**Calculated values of degree of spin polarisation near the Fermi level and volume per atom for crystals that contain titanium**

We calculated the degree of spin polarisation near the Fermi level and volume per atom of 7 crystals that contain titanium with PBEsol in VASP. The table reports the results.

```json
[
  {"crystal": "TiFeBi2O6", "structure": "R-3", "degree of spin polarisation (%)": 100, "volume per atom (Å³)": 12.1},
  {"crystal": "TiFeBi2O6", "structure": "C2/m", "degree of spin polarisation (%)": 54, "volume per atom (Å³)": 11.7},
  {"crystal": "NaTiBrN", "structure": "R3m", "degree of spin polarisation (%)": 30, "volume per atom (Å³)": 15.8},
  {"crystal": "ZrTi2PbO6", "structure": "I-42m", "degree of spin polarisation (%)": 29, "volume per atom (Å³)": 11.4},
  {"crystal": "Ti2CrCN2", "structure": "P-3m1", "degree of spin polarisation (%)": 19, "volume per atom (Å³)": 9.2},
  {"crystal": "TiCo2Pt2Ge", "structure": "P-6m2", "degree of spin polarisation (%)": 16, "volume per atom (Å³)": 13.7},
  {"crystal": "TiNbAl3Co", "structure": "Amm2", "degree of spin polarisation (%)": 9, "volume per atom (Å³)": 14.6}
]
```

The degree of spin polarisation near the Fermi level and the volume per atom show no clear relation in this table. The volume per atom ranges from 9.2 Å³ for Ti2CrCN2 to 15.8 Å³ for NaTiBrN.